### Crystals of space group P4/nmm: volume per atom, minimum optical phonon frequency and maximum zone-centre phonon frequency without LO shift

We look at 9 crystals of space group P4/nmm. The table gives their volume per atom, minimum optical phonon frequency and maximum zone-centre phonon frequency without LO shift. The values were calculated in VASP 6.6.1 with PBEsol.

| crystal | volume per atom (Å³) | min. optical phonon at Γ (cm⁻¹) | max. phonon at Γ, no LO shift (cm⁻¹) |
|---|---|---|---|
| ZrAg | 19.37 | 128.7 | 213 |
| NbSiC | 11.85 | 128.1 | 695 |
| CuBiSeO | 16.89 | 52.9 | 416 |
| SrZnNF | 14.01 | 45.7 | 436 |
| SrAgSF | 18.18 | 37.1 | 311 |
| ZrWN | 14.20 | 29.2 | 454 |
| NaHgAs | 23.59 | -36.2 | 176 |
| NaLaMoO5 | 15.75 | -73.8 | 874 |
| CsNaSe | 36.94 | -80.2 | 204 |

Sort the crystals by maximum zone-centre phonon frequency without LO shift. The volume per atom then mostly falls. So a higher maximum zone-centre phonon frequency without LO shift tends to mean a smaller volume per atom. Not every pair follows the trend. Take NaLaMoO5 and SrZnNF, with a maximum zone-centre phonon frequency without LO shift of 874 cm⁻¹ and 436 cm⁻¹. The volume per atom values are 15.75 Å³ and 14.01 Å³. So the volume per atom of NaLaMoO5 is larger, against the trend. Take the 3 crystals that contain sodium. Their volume per atom is 25.43 Å³ on average. The remaining crystals average 15.75 Å³. The volume per atom ranges from 11.85 Å³ for NbSiC to 36.94 Å³ for CsNaSe. Negative entries in the phonon table are not negative frequencies. They stand for imaginary frequencies. An imaginary frequency shows that the structure is not stable in this form.